Using PBE as implemented in VASP 6.6.1, the distance to the site's neighbours, maximum atomic spin moment and density of states near the Fermi level of 18 point defects in crystals that contain iron were calculated. The results are shown below.

| crystal | crystal structure | defect | mean distance to neighbours (Å) | max. spin moment of an atom (μB) | DOS within 0.4 eV of the Fermi level (states/eV per atom) |
|---|---|---|---|---|---|
| YFe2 | cubic Laves | Zr-doped, cell of 24 atoms | 3.002 | 1.9 | 0.927 |
| ErYFe4 | F-43m | Zr-doped, cell of 24 atoms | 2.997 | 2.4 | 1.429 |
| FeAuPd6 | P4/mmm | Pt-doped, cell of 32 atoms | 2.805 | 3.3 | 1.001 |
| TaFeNiPt | P4mm | 12.5% Pd | 2.776 | 2.9 | 0.949 |
| Mn6FeCu | Pm-3 | 16.7% Hf | 2.707 | 1.2 | 1.347 |
| FeNiPt2 | P4/mmm | 25% Al | 2.697 | 3.0 | 0.990 |
| Fe6NiPt | Fm-3m | Pd-doped, cell of 32 atoms | 2.664 | 2.7 | 1.115 |
| Fe3Ni3Pt2 | P-4m2 | 16.7% Ga | 2.656 | 2.9 | 0.908 |
| FeSe | NiAs type | Sb-doped, cell of 32 atoms | 2.640 | 2.4 | 1.114 |
| Fe2NiPt | Cmmm | 25% Co | 2.616 | 2.7 | 0.842 |
| Fe3Pt | Cu3Au type | 4.17% Co | 2.606 | 2.7 | 1.079 |
| Ga2FeNi5N2 | I4/mmm | 20% In | 2.590 | 1.9 | 0.576 |
| Fe5Ni4Pt | P2/m | 25% Cu | 2.589 | 2.7 | 0.771 |
| Fe3Ni2 | P4/mmm | 12.5% Co | 2.508 | 2.6 | 0.880 |
| Fe | bcc | 6.25% Ni | 2.471 | 2.4 | 0.917 |
| Fe2P | P-62m | Se-doped, cell of 27 atoms | 2.375 | 2.2 | 0.875 |
| FeNiB2 | Amm2 | Al-doped, cell of 24 atoms | 2.238 | 1.2 | 0.476 |
| Fe3N | P6_322 | 16.7% B | 1.975 | 2.2 | 0.835 |

The distance to the site's neighbours ranges from 1.975 Å for Fe3N with 16.7% B to 3.002 Å for Zr-doped YFe2. Taken as a whole, the table shows a tendency for the density of states near the Fermi level to be higher in crystals whose distance to the site's neighbours is larger. Zr-doped YFe2 goes against this trend. Its distance to the site's neighbours is larger than that of Pd-doped Fe6NiPt, 3.002 Å against 2.664 Å. Yet its density of states near the Fermi level is lower, 0.927 states/eV per atom against 1.115 states/eV per atom. Zr-doped YFe2 and Zr-doped ErYFe4 differ little in distance to the site's neighbours (3.002 Å and 2.997 Å) but clearly in density of states near the Fermi level (0.927 states/eV per atom and 1.429 states/eV per atom).